Calculated maximum shift of a host atom and outward shift of the neighbours of sulfur vacancies

The maximum shift of a host atom and outward shift of the neighbours given here for 9 sulfur vacancies were obtained by calculation, with MACE-MPA-0 as the method and MACE as the code.

| crystal | crystal structure | defect | max. shift of a host atom (Å) | mean outward shift of neighbours (Å) |
|---|---|---|---|---|
| Cu6SeS5 | P3m1 | S vacancy (site 1 of 5), cell of 35 atoms | 0.59 | 0.40 |
| NaLuSeS | I4_1md | S vacancy, cell of 31 atoms | 0.23 | 0.13 |
| Zn3Hg2S5 | R3m | S vacancy (site 4 of 5), cell of 29 atoms | 1.48 | 0.04 |
| Nb3S4 | P6_3/m | S vacancy (6-fold site), cell of 27 atoms | 0.04 | 0.01 |
| Cd2SnS3 | P-3m1 | S vacancy (next to 3 Cd and 3 Sn), cell of 23 atoms | 0.38 | -0.01 |
| NiSbS | P2_13 | S vacancy, cell of 23 atoms | 0.34 | -0.04 |
| Tl2SnAs2S6 | P-3 | S vacancy, cell of 32 atoms | 0.33 | -0.20 |
| ZnS | P6_3mc | S vacancy (site 3 of 4), cell of 47 atoms | 0.58 | -0.28 |
| Al4TeSeS2 | – | S vacancy (site 2 of 2), sheet, cell of 31 atoms | 0.56 | -0.31 |

The maximum shift of a host atom gives little indication of the outward shift of the neighbours here, since the two do not follow each other in any clear way.